The table below gives the ionisation energy, electron affinity and minimum direct gap of 8 films that contain nitrogen. All values were calculated with RPBE in VASP 6.6.1. Before these calculations, all structures were relaxed with PBE.

```json
[
  {"crystal": "InN(110)", "crystal structure": "zinc blende", "film": "14.3 Å", "ionisation energy (eV)": 5.0, "electron affinity (eV)": 4.7, "minimum direct gap (eV)": 0.316},
  {"crystal": "Sc4AlInN6(010)", "crystal structure": "Cmmm", "film": "20.2 Å", "ionisation energy (eV)": 3.6, "electron affinity (eV)": 3.2, "minimum direct gap (eV)": 0.463},
  {"crystal": "ScN(110)", "crystal structure": "rock salt", "film": "9.6 Å", "ionisation energy (eV)": 3.2, "electron affinity (eV)": 2.7, "minimum direct gap (eV)": 0.855},
  {"crystal": "YScIn2N4(11-20)", "crystal structure": "–", "film": "7 Å, Y at the surface", "ionisation energy (eV)": 4.0, "electron affinity (eV)": 2.8, "minimum direct gap (eV)": 1.205},
  {"crystal": "Si3N4(0001)", "crystal structure": "P6_3/m", "film": "4.4 Å", "ionisation energy (eV)": 5.7, "electron affinity (eV)": 4.5, "minimum direct gap (eV)": 1.343},
  {"crystal": "AlGa2N3(11-20)", "crystal structure": "P3m1", "film": "4.8 Å", "ionisation energy (eV)": 5.3, "electron affinity (eV)": 3.9, "minimum direct gap (eV)": 1.387},
  {"crystal": "ScInN2(11-20)", "crystal structure": "–", "film": "7 Å, Sc at the surface", "ionisation energy (eV)": 4.4, "electron affinity (eV)": 3.1, "minimum direct gap (eV)": 1.470},
  {"crystal": "BeSiN2(110)", "crystal structure": "I-42d", "film": "10.1 Å", "ionisation energy (eV)": 6.0, "electron affinity (eV)": 3.5, "minimum direct gap (eV)": 2.647}
]
```

If one sorts the crystals by electron affinity, the ionisation energy mostly increases along with it: a larger electron affinity tends to come with a higher ionisation energy. Compare InN(110) with BeSiN2(110). The electron affinity of InN(110) is larger (4.7 eV against 3.5 eV), while its ionisation energy is lower (5.0 eV against 6.0 eV), contrary to the tendency.

No crystal in the table exceeds the electron affinity of InN(110), which is 4.7 eV, and none falls below that of ScN(110), which is 2.7 eV. Averaged over the 4 crystals that contain scandium, the electron affinity is 3.0 eV. The remaining crystals give a mean of 4.2 eV.